## Survey of longitudinal speed of sound, Poisson's ratio and mean nearest-neighbour distance across crystals that contain potassium

This table gives the longitudinal speed of sound, Poisson's ratio and mean nearest-neighbour distance of 8 crystals that contain potassium. The values are results of calculations with PBE in CP2K.

\begin{tabular}{lrrrr}
\hline
crystal & structure & longitudinal speed of sound (km/s) & Poisson's ratio & mean nearest-neighbour distance (Å) \\
\hline
KYC4 & C2/m & 5.01 & 0.30 & 1.76 \\
K2TaSbO6 & Fm-3m & 7.13 & 0.20 & 2.17 \\
K2TaNbO6 & Fm-3m & 7.72 & 0.23 & 2.17 \\
K2NbSbO6 & Fm-3m & 7.79 & 0.21 & 2.18 \\
RbKCd2F6 & Fm-3m & 4.43 & 0.32 & 2.44 \\
KSnF3 & cubic perovskite & 4.23 & 0.35 & 2.57 \\
K2WCl6 & Fm-3m & 2.63 & 0.29 & 2.64 \\
K2LaAlTe4 & C2/m & 3.25 & 0.26 & 3.12 \\
\hline
\end{tabular}

Crystals with a higher longitudinal speed of sound tend to have a smaller mean nearest-neighbour distance. The rule is not strict. K2NbSbO6 is an exception. Its longitudinal speed of sound is higher than that of KYC4 (7.79 km/s against 5.01 km/s). Yet its mean nearest-neighbour distance, 2.18 Å, is larger than that of KYC4, 1.76 Å.

The results say nothing about whether every crystal here can be made. Several may exist only on paper.